Crystals that contain bismuth, with maximum zone-centre phonon frequency without LO shift, mean nearest-neighbour distance and density

The table lists maximum zone-centre phonon frequency without LO shift, mean nearest-neighbour distance and density for 12 crystals that contain bismuth. All values were calculated with PBEsol in the unnamed code.

| crystal | max. phonon at Γ, no LO shift (cm⁻¹) | mean nearest-neighbour distance (Å) | density (g/cm³) |
|---|---|---|---|
| Ba2SrCaCu4Bi4 (C2/m) | 166 | 2.911 | 7.55 |
| ScBiO3 (R-3c) | 672 | 2.127 | 7.76 |
| Lu2BiP (P4/nmm) | 331 | 2.691 | 8.97 |
| SrAgBiSe3 (P2_1/m) | 161 | 2.832 | 6.71 |
| InAu3BiSb (P2_1/m) | 143 | 2.815 | 12.86 |
| Li3LaBi2 (P-3m1) | 357 | 2.910 | 6.75 |
| LaAg2BiSe2O2 (P4mm) | 413 | 2.534 | 8.30 |
| BiSb (R3m) | 117 | 3.002 | 8.48 |
| ZnSnBiP (I2_12_12_1) | 304 | 2.513 | 6.39 |
| Gd4BiSbN4 (P4/mmm) | 534 | 2.500 | 8.22 |
| Co2CuBiO4 (C2/m) | 629 | 1.968 | 8.41 |
| ScFeBi2O6 (P4/mmm) | 717 | 2.068 | 8.52 |

The largest mean nearest-neighbour distance is found for BiSb (3.002 Å), the smallest for Co2CuBiO4 (1.968 Å). A tendency is seen: as the mean nearest-neighbour distance rises, the maximum zone-centre phonon frequency without LO shift mostly falls. The trend is not followed by Ba2SrCaCu4Bi4 and InAu3BiSb. The mean nearest-neighbour distance of Ba2SrCaCu4Bi4 is larger (2.911 Å, against 2.815 Å for InAu3BiSb), while the maximum zone-centre phonon frequency without LO shift of Ba2SrCaCu4Bi4, at 166 cm⁻¹, is higher than the 143 cm⁻¹ of InAu3BiSb. The tendency is also broken by Li3LaBi2 and ZnSnBiP. The mean nearest-neighbour distance of Li3LaBi2 is larger than that of ZnSnBiP (2.910 Å compared with 2.513 Å), yet Li3LaBi2 shows a higher maximum zone-centre phonon frequency without LO shift (357 cm⁻¹ compared with 304 cm⁻¹). It is not shown by calculations of this kind that all these crystals can be made. Some have only been described on paper.